We use VASP with rVV10 to calculate the density of states near the Fermi level and net spin moment per atom of 7 crystals of space group C2/m that contain sulfur. The table shows the results.

\begin{tabular}{lrr}
\hline
crystal & DOS within 0.2 eV of the Fermi level (states/eV per atom) & net moment per atom (μB) \\
\hline
Pt2MoS6 & 0.277 & 0.202 \\
CoPS3 & 0.323 & 0.200 \\
CrPS3 & 0.388 & 0.561 \\
VPtSe2S2 & 0.426 & 0.193 \\
VPt2S6 & 0.467 & 0.111 \\
VSnS4 & 0.467 & 0.122 \\
HfVS4 & 0.495 & 0.167 \\
\hline
\end{tabular}

Crystals with a larger net spin moment per atom tend to have a lower density of states near the Fermi level. HfVS4 does not follow this trend. Its net spin moment per atom is larger than that of VPt2S6 (0.167 μB against 0.111 μB), but its density of states near the Fermi level is higher (0.495 states/eV per atom against 0.467 states/eV per atom). The density of states near the Fermi level ranges from 0.277 states/eV per atom for Pt2MoS6 up to 0.495 states/eV per atom for HfVS4.